Table of lattice parameter a and transverse speed of sound for crystals with the antifluorite structure

Each row gives one of 8 crystals with the antifluorite structure. The columns hold the lattice parameter a and transverse speed of sound, as calculated with optB86b-vdW in VASP 6.6.1.

| crystal | a (Å) | transverse speed of sound (km/s) |
|---|---|---|
| Ga2Au | 6.1452 | 1.3 |
| Rh2Sb | 6.0046 | 2.3 |
| Ga2Pt | 5.9639 | 1.4 |
| Al2Ru | 5.8442 | 2.8 |
| Al2Cu | 5.7603 | 3.7 |
| Rh2As | 5.7088 | 2.7 |
| Al2Ni | 5.6577 | 3.6 |
| Co2P | 5.1316 | 4.0 |

The transverse speed of sound is highest for Co2P, with 4.0 km/s. It is lowest for Ga2Au, with 1.3 km/s. In this table, the transverse speed of sound tends to be lower where the lattice parameter a is larger. Rh2Sb and Ga2Pt do not fit the tendency. The lattice parameter a is 6.0046 Å for Rh2Sb and 5.9639 Å for Ga2Pt. The transverse speed of sound is 2.3 km/s for Rh2Sb and 1.4 km/s for Ga2Pt, so the transverse speed of sound of Rh2Sb is higher. Split the table into the 3 crystals that contain aluminium and the rest. The mean transverse speed of sound is 3.4 km/s for the first group and 2.3 km/s for the second.